**Calculated change in volume per atom, distance to the site's neighbours and maximum gap near the Fermi level of point defects in crystals that contain aluminium**

For 12 point defects in crystals that contain aluminium, change in volume per atom, distance to the site's neighbours and maximum gap near the Fermi level were calculated with PBEsol in VASP and are tabulated below.

| crystal | crystal structure | defect | change in volume (%) | mean distance to neighbours (Å) | max. gap near the Fermi level (eV) |
|---|---|---|---|---|---|
| ScAlGaN3 | I4mm | 16.7% S, −2% biaxial strain in the (001) plane | 18.53 | 2.457 | 0.53 |
| Sr2TaAlO6 | C2/m | Pb-doped, cell of 40 atoms | 5.72 | 2.183 | 1.92 |
| Al2GaN3 | Cm | Sn-doped, cell of 36 atoms | 3.09 | 2.130 | 2.58 |
| Sc2AlN3 | Immm | 6.67% Si, −1.5% biaxial strain in the (001) plane | 2.71 | 2.368 | 0.23 |
| AlGaO3 | R3c | 12.5% Ge | 2.19 | 2.023 | 3.23 |
| Sc3Al2N5 | Immm | 10% C | 1.33 | 2.150 | 0.28 |
| AlInAsP | Pmm2 | Mg-doped, cell of 32 atoms | 0.98 | 2.547 | 1.03 |
| AlGa2As2P | Pm | Si-doped, cell of 24 atoms | 0.91 | 2.405 | 0.83 |
| AlIn2N3 | P-3m1 | 6.25% Sn | 0.70 | 2.259 | 0.47 |
| AlN | zinc blende | C-doped, cell of 54 atoms | 0.69 | 1.949 | 2.38 |
| InAlSb2 | P-4m2 | 12.5% Cd, −2.25% biaxial strain in the (001) plane | 0.32 | 2.756 | 0.43 |
| GaAl3N4 | Cm | Si-doped, cell of 32 atoms | −0.25 | 1.785 | 3.53 |

With 2.756 Å, InAlSb2 with 12.5% Cd tops the table in distance to the site's neighbours. At the bottom is Si-doped GaAl3N4, with 1.785 Å. Crystals whose maximum gap near the Fermi level is larger tend to have a smaller distance to the site's neighbours. An exception: Mg-doped AlInAsP has the larger maximum gap near the Fermi level (1.03 eV against 0.28 eV for Sc3Al2N5 with 10% C) but a larger distance to the site's neighbours (2.547 Å against 2.150 Å).